Density of states near the Fermi level, density and volume per atom of crystals that contain antimony

This table holds the density of states near the Fermi level, density and volume per atom of 14 crystals that contain antimony. The numbers come from r2SCAN calculations run in VASP 6.6.1. No calculation is needed for the mean atomic mass. The formula gives it.

| crystal | structure | DOS within 0.2 eV of the Fermi level (states/eV per atom) | density (g/cm³) | mean atomic mass (u) | volume per atom (Å³) |
|---|---|---|---|---|---|
| Al2In2Sb3As | R3m | 0.02 | 4.9 | 90 | 30.5 |
| Ga2InBi2Sb | P3m1 | 0.05 | 6.6 | 132 | 33.1 |
| CuGeSbSe | R3m | 0.10 | 5.7 | 84 | 24.5 |
| Al3SbPN | Cm | 0.13 | 3.7 | 41 | 18.6 |
| NaCu4Sb2 | R-3m | 0.24 | 6.6 | 74 | 18.8 |
| InPd2Sb | Pmn2_1 | 0.26 | 9.5 | 112 | 19.6 |
| AlGaSbN | Pmm2 | 0.29 | 5.2 | 58 | 18.5 |
| Na3SbTe4 | Cmmm | 0.30 | 4.7 | 88 | 30.7 |
| CuSbTe2 | R-3m | 0.31 | 7.1 | 110 | 25.6 |
| ZnNiSb | half-Heusler | 0.36 | 8.0 | 82 | 17.0 |
| PdSb | zinc blende | 0.70 | 7.2 | 114 | 26.4 |
| Ce2GaSb4As | I4mm | 0.90 | 7.7 | 114 | 24.7 |
| Y3Sc3FeSb2 | Amm2 | 0.93 | 5.3 | 78 | 24.4 |
| Ti3Sb | Pm-3n | 1.60 | 6.2 | 66 | 17.6 |

- The volume per atom spans from 17.0 Å³ for ZnNiSb to 33.1 Å³ for Ga2InBi2Sb.
- Compare the mean atomic mass and volume per atom columns. Mostly, where the mean atomic mass is higher, the volume per atom is larger too.
- Take Ce2GaSb4As and Na3SbTe4. The mean atomic mass of Ce2GaSb4As is higher (114 u vs. 88 u), but its volume per atom is smaller (24.7 Å³ vs. 30.7 Å³). This goes against the trend.